For 9 single layers that contain selenium, the ionisation energy, electron affinity and band gap given here were calculated with LDA, using SIESTA 5.4.2. The calculations start from structures that had been relaxed beforehand with PBE+D3(BJ).

| crystal | ionisation energy (eV) | electron affinity (eV) | band gap (eV) |
|---|---|---|---|
| Ga4Te2SeS | 5.7 | 4.22 | 1.5 |
| ZrSe3 | 5.5 | 5.32 | 0.2 |
| Ga3Se2S | 6.0 | 3.92 | 2.1 |
| InSb2Se4Br | 5.8 | 4.65 | 1.2 |
| Pt3Se4S2 | 6.1 | 4.62 | 1.4 |
| Mo3Se2S4 | 5.9 | 4.21 | 1.7 |
| HfSn2Se6 | 6.1 | 5.86 | 0.2 |
| PtSe2 | 6.1 | 4.69 | 1.4 |
| ZrHf3Se8 | 5.7 | 5.33 | 0.4 |

- As a rule, though with some exceptions, the crystals with the larger electron affinities have the smaller band gaps.
- For PtSe2 (electron affinity 4.69 eV, band gap 1.4 eV) and InSb2Se4Br (electron affinity 4.65 eV, band gap 1.2 eV), the tendency fails: the larger electron affinity belongs to PtSe2, yet its band gap is larger.
- HfSn2Se6 shows the largest electron affinity in the table (5.86 eV), while the smallest belongs to Ga3Se2S (3.92 eV).